### Crystals of space group P4/mmm that contain oxygen: net spin moments per atom

The net spin moments per atom given here for 12 crystals of space group P4/mmm that contain oxygen were obtained by calculation, using r2SCAN as implemented in the unnamed code. Structural relaxation was done beforehand with PBEsol, and the values here were calculated on those structures. The mean atomic mass needs no calculation. It is given by the formula of each crystal. The calculations say nothing about whether all of these crystals can be made, and a few of them exist only on paper.

<table>
<tr><th>crystal</th><th>mean atomic mass (u)</th><th>net moment per atom (μB)</th></tr>
<tr><td>Ba2VCrO6</td><td>47.36</td><td>0.296</td></tr>
<tr><td>PrBi2IO4</td><td>93.72</td><td>0.246</td></tr>
<tr><td>Ca2TiCrO6</td><td>27.60</td><td>0.200</td></tr>
<tr><td>Sr2AlFeO6</td><td>35.41</td><td>0.341</td></tr>
<tr><td>RuWO5</td><td>52.13</td><td>0.311</td></tr>
<tr><td>Sr2TiCrO6</td><td>37.11</td><td>0.200</td></tr>
<tr><td>ZnCoPb2O4</td><td>75.34</td><td>0.309</td></tr>
<tr><td>Sr2FeRuO6</td><td>42.81</td><td>0.651</td></tr>
<tr><td>BaCaRu2O6</td><td>47.55</td><td>0.413</td></tr>
<tr><td>Ca2TiMnO6</td><td>27.90</td><td>0.301</td></tr>
<tr><td>Ba2MnCrO6</td><td>47.76</td><td>0.500</td></tr>
<tr><td>Sr3Fe2CuO6</td><td>44.51</td><td>0.579</td></tr>
</table>

The mean atomic mass hardly separates Ba2VCrO6 (47.36 u) from Ba2MnCrO6 (47.76 u), whereas the net spin moment per atom does: 0.296 μB for Ba2VCrO6 and 0.500 μB for Ba2MnCrO6. In this table, the mean atomic mass and the net spin moment per atom show no clear relation to each other. The mean net spin moment per atom is 0.524 μB for the 3 crystals that contain iron and 0.308 μB for all the others.